The values in this table were calculated, not taken from elsewhere: mean nearest-neighbour distance, formation energy and density for 21 crystals that contain cadmium, from PBEsol runs in VASP 6.6.1.

| crystal | structure | mean nearest-neighbour distance (Å) | formation energy (eV/atom) | density (g/cm³) |
|---|---|---|---|---|
| LaCdGe | P6_3mc | 2.847 | -0.579 | 7.3 |
| Cd3TeSe2 | P2/m | 2.835 | -0.377 | 7.2 |
| Cd4Hg3Te6Se | Cm | 2.768 | -0.292 | 6.7 |
| CdSiBi2 | P3m1 | 2.721 | 0.355 | 6.9 |
| Cd2PbSe3 | I-4m2 | 2.696 | -0.436 | 5.9 |
| MgCdTeSe | Pmm2 | 2.657 | -0.727 | 4.7 |
| Cd3HgSe4 | R3m | 2.641 | -0.468 | 6.2 |
| ZnCd3Cu4Ag4 | Pmm2 | 2.630 | 0.086 | 9.3 |
| Cd5SnSe4S2 | P3m1 | 2.612 | -0.491 | 5.2 |
| Cd6TeSe2S3 | Cm | 2.576 | -0.541 | 5.3 |
| Cd4As2Se | P-6m2 | 2.575 | -0.092 | 5.6 |
| Cd4SO3 | Pm-3m | 2.454 | -0.803 | 7.4 |
| Zn2Cd2TeS3 | R3m | 2.427 | -0.554 | 5.0 |
| MgZnCd2S4 | I-4 | 2.393 | -0.862 | 4.0 |
| Cd2SeO | P-4m2 | 2.376 | -0.735 | 6.3 |
| Li2Cd2PN | R3m | 2.328 | -0.183 | 5.1 |
| MgCd3O4 | P-43m | 2.063 | -1.426 | 5.9 |
| Mg3CdF8 | Cmcm | 2.006 | -3.191 | 3.9 |
| Mg2ZnCdO4 | Pm | 1.990 | -1.964 | 4.7 |
| Mg3CdCu4O8 | Pm | 1.953 | -1.318 | 4.9 |
| V2ZnCdO7 | C2 | 1.786 | -2.022 | 4.6 |

In terms of mean nearest-neighbour distance, LaCdGe was at the top with 2.847 Å and V2ZnCdO7 at the bottom with 1.786 Å. Crystals with a larger mean nearest-neighbour distance mostly had a higher formation energy as well. This did not hold for LaCdGe compared with Cd4As2Se. With a larger mean nearest-neighbour distance of 2.847 Å against 2.575 Å, LaCdGe still had a lower formation energy, -0.579 eV/atom against -0.092 eV/atom.